For 10 crystals that contain titanium, the density of states near the Fermi level, degree of spin polarisation near the Fermi level, degree of spin polarisation near the Fermi level and volume per atom given below were computed with VASP at the PBEsol level.

| crystal | DOS within 0.2 eV of the Fermi level (states/eV per atom) | degree of spin polarisation (%) | degree of spin polarisation (%) | volume per atom (Å³) |
|---|---|---|---|---|
| TiCo (P4/nmm) | 1.17 | 15 | 10.7 | 12.974 |
| LaTiO3 (P3m1) | 0.51 | 98 | 91.1 | 12.846 |
| La2TiFeO6 (P4/mmm) | 0.40 | 65 | 59.5 | 11.436 |
| La2TiCoO6 (Fm-3m) | 0.22 | 100 | 99.5 | 11.370 |
| SrTi3O6 (P4/mmm) | 0.45 | 75 | 72.3 | 11.358 |
| Pr2TiCoO6 (Fm-3m) | 1.92 | 100 | 83.5 | 10.974 |
| Ca2TiCrO6 (P4/mmm) | 0.26 | 93 | 99.7 | 10.864 |
| Y2TiCoO6 (Fm-3m) | 0.25 | 80 | 78.0 | 10.688 |
| Lu2TiCoO6 (Fm-3m) | 0.24 | 84 | 81.6 | 10.569 |
| TiAl3O6 (R3) | 0.48 | 100 | 100.0 | 9.067 |

A higher degree of spin polarisation near the Fermi level is, for the most part, accompanied by a higher degree of spin polarisation near the Fermi level. One departure from the trend concerns Ca2TiCrO6 and Pr2TiCoO6: the degree of spin polarisation near the Fermi level of Ca2TiCrO6 is higher (99.7 % versus 83.5 %), yet its degree of spin polarisation near the Fermi level (93 %) is lower than that of Pr2TiCoO6 (100 %).

It should be borne in mind that such calculations do not indicate whether every crystal listed can be made. Some are known only on paper.